## Calculated mean nearest-neighbour distance and formation energy of crystals of space group P4mm

Calculated mean nearest-neighbour distance and formation energy are tabulated for 7 crystals of space group P4mm. Calculations were done with PBEsol in VASP 6.6.1. The mean atomic mass is not a calculated result. It follows from the formula.

```
crystal    mean nearest-neighbour distance (Å)  formation energy (eV/atom)  mean atomic mass (u)
Ni3Pt2Ru3                                 2.58                        0.01                108.68
V3ZnCu3Pd                                 2.56                       -0.04                 64.41
PtGeSeS                                   2.56                       -0.10                 94.69
Ta3Nb3CN5                                 2.19                       -1.09                 75.30
TiNb5CN5                                  2.16                       -1.24                 49.54
HfNb5CN5                                  2.17                       -1.26                 60.42
YSc4AlN6                                  2.15                       -1.81                 31.65
```

Ni3Pt2Ru3 has the highest formation energy in the table, at 0.01 eV/atom. YSc4AlN6 has the lowest, at -1.81 eV/atom. Where the formation energy is higher, the mean nearest-neighbour distance is usually larger as well.

Against this trend, the mean nearest-neighbour distance of TiNb5CN5 (2.16 Å) is smaller than that of HfNb5CN5 (2.17 Å), even though the formation energy of TiNb5CN5 (-1.24 eV/atom) is higher than that of HfNb5CN5 (-1.26 eV/atom). A mean formation energy of -1.35 eV/atom is found for the 4 crystals that contain nitrogen, against -0.04 eV/atom for the rest.